## Crystals of space group Amm2 that contain zinc: volume per atom, density and band gap

Calculations with r2SCAN in VASP supplied the volume per atom, density and band gap shown for the 15 crystals of space group Amm2 that contain zinc in this table. The mean atomic mass needs no calculation of this kind, since it is fixed by the formula of each crystal.

| crystal | volume per atom (Å³) | mean atomic mass (u) | density (g/cm³) | band gap (eV) |
|---|---|---|---|---|
| ZnHg3Te4 | 33.765 | 147.19 | 7.24 | 0.0 |
| ZnCd3Te4 | 33.508 | 114.13 | 5.66 | 1.2 |
| MgZn3Te4 | 29.829 | 91.36 | 5.09 | 1.8 |
| ZnHg3S4 | 24.355 | 99.42 | 6.78 | 0.3 |
| Cu2ZnSnSe4 | 23.170 | 78.38 | 5.62 | 0.0 |
| MgZn2CdS4 | 21.686 | 49.46 | 3.79 | 2.4 |
| Zn2Cu4SiGeSe8 | 21.456 | 69.84 | 5.41 | 0.3 |
| Y2Mg3Zn5 | 20.355 | 57.76 | 4.71 | 0.0 |
| La2Zn6Ge2Sn | 20.084 | 84.92 | 7.02 | 0.0 |
| MgZn | 17.880 | 44.84 | 4.16 | 0.0 |
| Zn3Ag5 | 16.054 | 91.94 | 9.51 | 0.0 |
| MgZnCd2O4 | 14.656 | 47.31 | 5.36 | 1.0 |
| ZnGeO3 | 14.271 | 37.20 | 4.33 | 1.9 |
| ZnCdW4O10 | 13.878 | 67.07 | 8.03 | 0.0 |
| ZnCuSn4O10 | 13.111 | 47.73 | 6.05 | 1.0 |

Of the crystals in the table, ZnHg3Te4 has the largest volume per atom, at 33.765 Å³, and ZnCuSn4O10 has the smallest, at 13.111 Å³. As a rule, though with exceptions, a crystal whose volume per atom is larger also has a higher mean atomic mass. Not every pair follows it, however. For MgZn2CdS4 the volume per atom is 21.686 Å³ and for Zn3Ag5 it is 16.054 Å³, so MgZn2CdS4 has the larger volume per atom, but its mean atomic mass of 49.46 u is lower than the 91.94 u found for Zn3Ag5. Averaged over the 3 crystals that contain tellurium, the volume per atom is 32.367 Å³, against 18.413 Å³ for the rest.